**Calculated density and density of states near the Fermi level of crystals that contain palladium**

Table 1 gives calculated values of density and density of states near the Fermi level for 10 crystals that contain palladium. The calculations used r2SCAN and were run in VASP. Not every crystal considered here is known to be producible. Calculations of this type cannot decide that question, and some of the crystals exist only in theory.

```
crystal     structure  density (g/cm³)  DOS within 0.2 eV of the Fermi level (states/eV per atom)
Ti2V2PdSi3         Pm             5.53                                                      0.688
SrPd2Ge2       I4/mmm             7.42                                                      0.525
InPd6BBi          P-6            11.31                                                      0.318
NiPdGe2        Pmc2_1             8.76                                                      0.296
Cu3Pd3Sn2        R-3m            10.29                                                      0.288
Au3Pd            Pmmn            17.13                                                      0.271
NiPd2PtSi4         Pm             8.48                                                      0.262
CoNiPd2Si4         Pm             6.94                                                      0.251
PdSnTe2S2        P2/m             6.03                                                      0.192
CoPdRuSi6        Imm2             5.67                                                      0.182
```

Ti2V2PdSi3 shows the highest density of states near the Fermi level in the table, with 0.688 states/eV per atom. CoPdRuSi6 lies at the other end, with 0.182 states/eV per atom. The table shows no clear relation between the density of states near the Fermi level and the density.